Listed below are 17 crystals of space group I-4m2 together with their maximum atomic spin moment and density. All values were obtained from PBE calculations performed in VASP.

```
crystal,max. spin moment of an atom (μB),density (g/cm³)
SmGa3Pt,5.42,9.4
MnFePt2,3.57,14.4
ZnCdNi4O8,0.77,6.0
CoO,2.18,5.5
VFeNiSi,1.17,7.0
MnS,4.02,3.5
NbMoO4,2.10,5.3
MnCoB2,1.68,7.0
Zn4CuO5,0.58,5.5
Hf2TiNbO8,0.48,8.3
MnPtSb,3.96,10.1
MnN,1.57,5.8
ZrTiCoSi2,0.75,5.5
BaFeAuAs2,2.85,7.8
NbCrO4,2.76,4.7
Li2InFeS4,3.41,3.6
SrCoNiAs2,0.87,6.4
```

MnFePt2 shows the highest density in the set, 14.4 g/cm³, while MnS shows the lowest, 3.5 g/cm³. These data do not suggest a clear dependence of the density on the maximum atomic spin moment. The 3 crystals that contain platinum have a mean density of 11.3 g/cm³, compared with 5.8 g/cm³ for the others. MnS and MnPtSb have nearly the same maximum atomic spin moment (4.02 μB and 3.96 μB) but clearly different values of the density (3.5 g/cm³ and 10.1 g/cm³).